### Crystals that contain germanium: net spin moment per atom, density, volume per atom and density of states near the Fermi level

Calculated values of net spin moment per atom, density, volume per atom and density of states near the Fermi level are given below for 15 crystals that contain germanium. All were obtained with PBEsol using GPAW 26.7.0.

| crystal | structure | net moment per atom (μB) | density (g/cm³) | volume per atom (Å³) | DOS within 0.2 eV of the Fermi level (states/eV per atom) |
|---|---|---|---|---|---|
| Fe6PtGe | P4/mmm | 1.71 | 10.5 | 11.94 | 0.824 |
| TaMnGe4 | C2/m | 0.18 | 9.9 | 14.77 | 0.396 |
| MnAgPtGe | F-43m | 1.02 | 11.7 | 15.32 | 0.367 |
| FeGe | zinc blende | 0.87 | 5.6 | 18.97 | 1.848 |
| Co2Ni2SiGe | P3m1 | 0.06 | 8.5 | 10.90 | 0.758 |
| InCo2Ge | Heusler | 0.32 | 9.5 | 13.32 | 0.449 |
| MnCoGe2 | C2/m | 0.18 | 8.2 | 13.04 | 0.655 |
| V3Ge4Sn | P-43m | 0.35 | 4.9 | 23.61 | 1.074 |
| CoMoGe | P-62m | 0.38 | 9.6 | 13.17 | 1.046 |
| CoRu3Si2Ge2 | Pm | 0.07 | 8.7 | 13.50 | 0.670 |
| MnCoRu2Ge2 | P3m1 | 0.67 | 10.0 | 12.77 | 0.474 |
| CoPt5Si2Ge | Amm2 | 0.03 | 15.1 | 14.18 | 0.524 |
| MnNiPdGe | F-43m | 0.98 | 9.2 | 13.15 | 0.582 |
| Zn2CrGe2 | Imm2 | 0.36 | 6.8 | 16.11 | 0.346 |
| CoGe | P-3m1 | 0.70 | 7.9 | 13.77 | 0.819 |

No clear relation between the density of states near the Fermi level and the net spin moment per atom is apparent in this table.